Calculations with PBEsol in GPAW supply the density of states near the Fermi level, degree of spin polarisation near the Fermi level and net spin moment per atom of the 7 crystals that contain tellurium gathered in the following table. Before these calculations, the structures were relaxed with another method, rev-vdW-DF2.

| crystal | DOS within 0.2 eV of the Fermi level (states/eV per atom) | degree of spin polarisation (%) | net moment per atom (μB) |
|---|---|---|---|
| NbCrTe4 (P2/m) | 0.507 | 6.9 | 0.39 |
| ReWTeSe3 (P3m1) | 0.527 | 10.2 | 0.05 |
| VTeSe (P-6m2) | 0.657 | 25.1 | 0.25 |
| MnTeS (P-6m2) | 0.646 | 58.1 | 0.40 |
| CrTeSe (P3m1) | 0.520 | 55.4 | 0.78 |
| FeTe (P4/nmm) | 0.763 | 10.4 | 1.01 |
| PtReTe4 (P2/m) | 0.669 | 9.9 | 0.10 |

Within this set, knowing the net spin moment per atom gives no clear indication of the density of states near the Fermi level. The density of states near the Fermi level ranges from 0.507 states/eV per atom for NbCrTe4 to 0.763 states/eV per atom for FeTe.